**Electron affinity and minimum direct gap across a set of films with (110) faces**

The table summarizes revPBE results from GPAW 26.7.0 for the electron affinity and minimum direct gap of 15 films with (110) faces. We used crystal structures relaxed earlier with PBE.

| crystal | crystal structure | film | electron affinity (eV) | minimum direct gap (eV) |
|---|---|---|---|---|
| SrCO3(110) | Pnma | 11.2 Å | 1.966 | 3.506 |
| CuInS2(110) | I-42d | 7.9 Å | 4.292 | 0.700 |
| AlCuTe2(110) | I-42d | 4.3 Å | 3.248 | 1.958 |
| SiO2(110) | C222_1 | 4.4 Å | 2.046 | 5.890 |
| CdSe(110) | zinc blende | 11.0 Å | 4.319 | 1.285 |
| GaSb(110) | zinc blende | 13.2 Å | 3.757 | 0.649 |
| GaCuS2(110) | I-42d | 7.6 Å | 3.855 | 1.386 |
| PbTe(110) | rock salt | 4.6 Å | 3.473 | 1.301 |
| TiPtSi(110) | half-Heusler | 10.4 Å | 3.899 | 0.160 |
| GaP(110) | zinc blende | 11.7 Å | 4.007 | 1.881 |
| SiGeSn2(110) | C2/m | 18.3 Å, H-capped | 3.955 | 0.400 |
| CuBr(110) | zinc blende | 12.1 Å | 3.019 | 1.576 |
| InAgS2(110) | I-42d | 8.4 Å | 4.511 | 1.237 |
| CdTe(110) | zinc blende | 9.4 Å | 3.687 | 1.537 |
| Ga2SbP(110) | – | 9 Å, P at the surface | 4.320 | 0.582 |

The electron affinity and the minimum direct gap tend to run counter to each other, with a larger electron affinity generally accompanied by a smaller minimum direct gap. InAgS2(110) does not fit this tendency: its electron affinity is larger than that of TiPtSi(110) (4.511 eV against 3.899 eV), yet its minimum direct gap is larger (1.237 eV against 0.160 eV). Of all entries, SiO2(110) shows the largest minimum direct gap, 5.890 eV, and TiPtSi(110) the smallest, 0.160 eV.